### Results for crystals that contain arsenic: band gaps

Entries: 13 crystals that contain arsenic. Columns: band gaps, as calculated with PBE0 in PySCF. Structures were relaxed beforehand with PBE. The atomic mass column is taken from the formula and was not calculated.

```
crystal       structure  band gap (eV)  mean atomic mass (u)
InTlAs2           P-4m2            0.0                 117.3
Sn3As4            P-43m            1.7                  93.7
AlIn2SbAs2        I-4m2            1.0                  88.0
Al2In2Sb2AsP       Pmm2            1.4                  79.1
Ge3As4            P-43m            1.3                  73.9
AlGaSbAs           P3m1            1.3                  73.3
AlIn2As2P         I-4m2            1.7                  72.9
Al3GaSb2AsP          Pm            1.6                  62.5
AlInAsP            Pmm2            2.3                  61.9
Al3SbAs2           P3m1            2.0                  58.8
Si3As4            P-43m            1.7                  54.8
TaAsO4             Cmmm            2.7                  53.3
Al3GaAs3P          Amm2            2.7                  50.8
```

In most cases a larger band gap comes with a lower mean atomic mass. The comparison between Sn3As4 and AlGaSbAs breaks the pattern. The band gap is 1.7 eV for Sn3As4 and 1.3 eV for AlGaSbAs, but the mean atomic mass of Sn3As4, 93.7 u, is higher than the 73.3 u found for AlGaSbAs. Going down the group in Si3As4 1.7 eV, Ge3As4 1.3 eV, Sn3As4 1.7 eV, the band gap does not move in one direction throughout.